The table lists the electron affinity, minimum direct gap and ionisation energy of 18 films that contain oxygen, calculated with LDA in VASP. The geometries were taken from an earlier relaxation with HSE06.

| crystal | crystal structure | film | electron affinity (eV) | minimum direct gap (eV) | ionisation energy (eV) |
|---|---|---|---|---|---|
| K2Ge2Pb2O7(10-10) | P-3 | 10.0 Å | 2.56 | 2.41 | 4.949 |
| HfGeO4(101) | I4_1/a | 13.2 Å | 3.08 | 3.52 | 6.508 |
| TeO2(100) | P4_12_12 | 9.7 Å | 3.13 | 2.88 | 6.011 |
| Ba2Sn3O8(110) | C2/m | 11.4 Å | 3.23 | 2.12 | 5.237 |
| CaSnO3(10-11) | R-3 | 13.6 Å | 3.25 | 2.19 | 5.377 |
| AlCuO2(10-10) | P6_3/mmc | 12.3 Å | 3.70 | 2.11 | 5.214 |
| SrTa2O6(11-20) | P-31m | 10.6 Å | 3.72 | 4.19 | 7.886 |
| Ca2Ge3O8(110) | C2/m | 15.4 Å | 3.98 | 3.13 | 7.075 |
| HfO2(100) | P2_1/c | 5.0 Å | 4.09 | 3.61 | 7.657 |
| ZrGe2O6(10-11) | P-31m | 12.4 Å | 4.23 | 3.25 | 7.402 |
| SrW2O6(010) | C2/m | 4.4 Å | 4.25 | 2.69 | 6.639 |
| SiGeN2O(010) | Cc | 8.5 Å | 4.42 | 2.46 | 6.814 |
| ZnSiO3(11-20) | R-3 | 9.5 Å | 4.53 | 2.93 | 7.452 |
| Bi2SO2(001) | Pnnm | 9.5 Å | 4.54 | 0.44 | 4.978 |
| Zn2GaNO2(100) | Cmc2_1 | 14.4 Å | 4.61 | 1.31 | 5.918 |
| GaBiTeO6(11-20) | P312 | 10.4 Å | 5.14 | 2.33 | 7.339 |
| ZnMoO4(110) | P2/c | 10.8 Å | 5.86 | 2.70 | 8.385 |
| Ga2O3(010) | Pbcn | 7.5 Å | 5.90 | 1.00 | 6.893 |

The extremes of the minimum direct gap were 4.19 eV for SrTa2O6(11-20) and 0.44 eV for Bi2SO2(001). Crystals with a larger minimum direct gap mostly showed a higher ionisation energy as well. Against this tendency, the minimum direct gap of K2Ge2Pb2O7(10-10) (2.41 eV) exceeded that of Ga2O3(010) (1.00 eV), while the ionisation energy of K2Ge2Pb2O7(10-10), at 4.949 eV, was lower than that of Ga2O3(010), at 6.893 eV. A second deviation was observed for HfGeO4(101), whose minimum direct gap of 3.52 eV exceeded the 2.33 eV of GaBiTeO6(11-20), and whose ionisation energy of 6.508 eV was nonetheless lower than that of GaBiTeO6(11-20) (7.339 eV). A close match in minimum direct gap between TeO2(100) (2.88 eV) and ZnSiO3(11-20) (2.93 eV) was not reflected in the ionisation energy, which was 6.011 eV and 7.452 eV, respectively.